For 8 crystals of space group Amm2 that contain cobalt, the Young's modulus and maximum zone-centre phonon frequency without LO shift were calculated with EAM, using LAMMPS, and the results are collected in the table.

```
crystal    Young's modulus (GPa)  max. phonon at Γ, no LO shift (cm⁻¹)
FeCo9                        164                                   317
Fe3Co7                       139                                   310
FeCoNi                       144                                   303
Co9Ag                        151                                   303
CoCu                         161                                   297
Co4NiPd3                     143                                   269
CoNi2Pd3                     129                                   242
Fe3CoAuPd                    128                                   238
```

Of all crystals in the table, FeCo9 has the highest maximum zone-centre phonon frequency without LO shift, at 317 cm⁻¹, and Fe3CoAuPd the lowest, at 238 cm⁻¹. The Young's modulus and the maximum zone-centre phonon frequency without LO shift move mostly in the same direction: a higher Young's modulus usually goes with a higher maximum zone-centre phonon frequency without LO shift. CoCu and Fe3Co7 go against this tendency: CoCu has the higher Young's modulus (161 GPa against 139 GPa), yet its maximum zone-centre phonon frequency without LO shift is lower, 297 cm⁻¹ against 310 cm⁻¹. If only the 3 crystals that contain palladium are taken, the mean maximum zone-centre phonon frequency without LO shift is 250 cm⁻¹. For the crystals that remain it is 306 cm⁻¹.